The table below gives the maximum shift of a host atom, density of states near the Fermi level, outward shift of the neighbours and defect formation energy of 15 point defects in crystals that contain carbon. All values were calculated with r2SCAN in VASP 6.6.1.

| crystal | crystal structure | defect | max. shift of a host atom (Å) | DOS within 0.4 eV of the Fermi level (states/eV per atom) | mean outward shift of neighbours (Å) | defect formation energy (eV) |
|---|---|---|---|---|---|---|
| TaNbC2 | P-6 | Ta vacancy (site 1 of 3), cell of 35 atoms | 0.942 | 0.3 | 0.4 | 6.272 |
| YCI | – | I vacancy, sheet, cell of 23 atoms | 0.131 | 0.3 | 0.1 | 2.964 |
| Hf3Al2WC2 | P3m1 | Hf vacancy (site 2 of 3), cell of 31 atoms | 0.094 | 0.4 | 0.1 | 5.828 |
| Ti2NbCN2 | P3m1 | Ti vacancy (next to 6 N), cell of 23 atoms | 0.094 | 0.3 | 0.1 | 3.506 |
| Zr3Ta3Al2C4 | P-3m1 | Zr vacancy (6-fold site), cell of 35 atoms | 0.094 | 0.3 | 0.1 | 5.935 |
| Zr2Ti2CN3 | R3m | Zr-on-Ti antisite (next to 3 C and 3 N), cell of 32 atoms | 0.060 | 0.3 | 0.1 | 0.127 |
| ZrHf2CN2 | P-3m1 | C vacancy, cell of 23 atoms | 0.055 | 0.3 | 0.1 | 2.445 |
| Ti3CN2 | I4/mmm | Ti vacancy (next to 4 C and 2 N), cell of 29 atoms | 0.100 | 0.3 | 0.1 | 5.916 |
| Zr2AlC | P6_3/mmc | Zr-on-Al antisite, cell of 32 atoms | 0.149 | 0.4 | 0.0 | 0.996 |
| Zr2InC | P6_3/mmc | In vacancy, cell of 31 atoms | 0.031 | 0.4 | 0.0 | 2.796 |
| TaNbC | P3m1 | Ta-on-Nb antisite, cell of 27 atoms | 0.009 | 0.3 | 0.0 | −0.133 |
| NbAlWC | P-6m2 | W vacancy, cell of 31 atoms | 0.086 | 0.3 | 0.0 | 1.135 |
| MoSiC2 | P-4m2 | Si-on-Mo antisite, cell of 32 atoms | 0.127 | 0.6 | −0.1 | −1.786 |
| TaMo2Si2C5 | P3m1 | C vacancy (site 4 of 5), cell of 39 atoms | 0.440 | 0.5 | −0.2 | 1.753 |
| MoSi2C3 | P3m1 | C-on-Mo antisite (site 1 of 2), cell of 48 atoms | 0.572 | 0.2 | −0.4 | 2.389 |

The largest maximum shift of a host atom in the table belongs to the Ta vacancy in TaNbC2, at 0.942 Å. The smallest belongs to the Ta-on-Nb antisite in TaNbC, at 0.009 Å. Knowing the defect formation energy of a crystal in this table tells little about its maximum shift of a host atom. The defects are neutral, and their energies are for atoms exchanged with the pure elements.